**Table of basal-plane lattice thermal conductivity at 300 K, formation energy and maximum zone-centre phonon frequency without LO shift for crystals of space group P6_3/mmc**

The table lists the basal-plane lattice thermal conductivity at 300 K, formation energy and maximum zone-centre phonon frequency without LO shift of 8 crystals of space group P6_3/mmc, calculated with PBEsol in VASP 6.6.1.

```
crystal,basal-plane lattice thermal conductivity at 300 K (W/(m K)),formation energy (eV/atom),"max. phonon at Γ, no LO shift (cm⁻¹)"
CsMgCl3,0.36,-2.030,381.6
NaS,1.87,-0.842,441.3
NaBeAs,14.35,-0.373,583.7
InAgO2,15.47,-1.107,639.4
CoAgO2,77.50,-0.864,644.1
NaBeP,19.06,-0.446,655.7
LiNbO2,31.03,-2.533,704.4
MgMoN2,67.31,-1.088,781.1
```

Among these crystals, the maximum zone-centre phonon frequency without LO shift reached its maximum of 781.1 cm⁻¹ for MgMoN2 and its minimum of 381.6 cm⁻¹ for CsMgCl3. Crystals with a higher maximum zone-centre phonon frequency without LO shift generally had a higher basal-plane lattice thermal conductivity at 300 K, although the trend was not strict.

Compared with CoAgO2, LiNbO2 had a higher maximum zone-centre phonon frequency without LO shift (704.4 cm⁻¹ against 644.1 cm⁻¹) but a lower basal-plane lattice thermal conductivity at 300 K (31.03 W/(m K) against 77.50 W/(m K)), contrary to the trend. For CoAgO2 and NaBeP, the maximum zone-centre phonon frequency without LO shift was almost equal, 644.1 cm⁻¹ versus 655.7 cm⁻¹, while the basal-plane lattice thermal conductivity at 300 K was 77.50 W/(m K) for CoAgO2 and 19.06 W/(m K) for NaBeP.